The table below lists 14 point defects in crystals that contain antimony with their maximum shift of a host atom and outward shift of the neighbours. All values were calculated with MACE-MPA-0 in MACE 0.3.16.

| crystal | crystal structure | defect | max. shift of a host atom (Å) | mean outward shift of neighbours (Å) |
|---|---|---|---|---|
| SrSb2O6 | P-31m | Sb vacancy, cell of 26 atoms | 0.2 | 0.108 |
| GaIn3Sb4 | R3m | In-on-Sb antisite (site 4 of 4), cell of 32 atoms | 0.1 | -0.026 |
| In2Ag4SnSb | Pmm2 | Sn vacancy, cell of 31 atoms | 0.9 | -0.282 |
| In4SbPN2 | Cm | P vacancy, cell of 31 atoms | 0.6 | -0.276 |
| Al4InSb5 | R3m | Al vacancy (site 2 of 4), cell of 29 atoms | 0.3 | -0.214 |
| BiSb3Te6 | – | Te vacancy (site 5 of 6), sheet, cell of 19 atoms | 0.2 | -0.007 |
| K2Hg2BiSb | P-6m2 | Bi vacancy, cell of 23 atoms | 0.4 | -0.423 |
| GaIn3Sb2As2 | Pm | In vacancy (site 1 of 3), cell of 31 atoms | 0.7 | -0.427 |
| In3Sb2P | P3m1 | Sb-on-P antisite, cell of 24 atoms | 0.3 | 0.191 |
| AlSb | zinc blende | Sb vacancy, cell of 31 atoms | 0.7 | -0.657 |
| In4Sb2AsP | R3m | P-on-As antisite, cell of 32 atoms | 0.1 | -0.075 |
| SnBiSbS4 | – | Sn vacancy, sheet, cell of 27 atoms | 0.3 | 0.064 |
| AlInSbAs | P3m1 | In vacancy, cell of 35 atoms | 0.3 | -0.256 |
| Ge2Sb2Te5 | Cm | Sb-on-Ge antisite (site 1 of 2), cell of 36 atoms | 0.1 | 0.058 |

On the whole, a larger maximum shift of a host atom goes with a smaller outward shift of the neighbours in this table. Expect some exceptions. Compare the Sb-on-P antisite in In3Sb2P with the P-on-As antisite in In4Sb2AsP: the Sb-on-P antisite in In3Sb2P has a larger maximum shift of a host atom (0.3 Å versus 0.1 Å), and still its outward shift of the neighbours of 0.191 Å is larger than the -0.075 Å of the P-on-As antisite in In4Sb2AsP. The Sn vacancy in SnBiSbS4 is also an exception when compared with the In-on-Sb antisite in GaIn3Sb4. Its maximum shift of a host atom is larger, 0.3 Å compared with 0.1 Å, while its outward shift of the neighbours is larger, 0.064 Å compared with -0.026 Å. The largest outward shift of the neighbours in the table belongs to the Sb-on-P antisite in In3Sb2P (0.191 Å). The smallest outward shift of the neighbours belongs to the Sb vacancy in AlSb (-0.657 Å). The mean outward shift of the neighbours is -0.376 Å for the 3 crystals that contain aluminium and -0.100 Å for all others.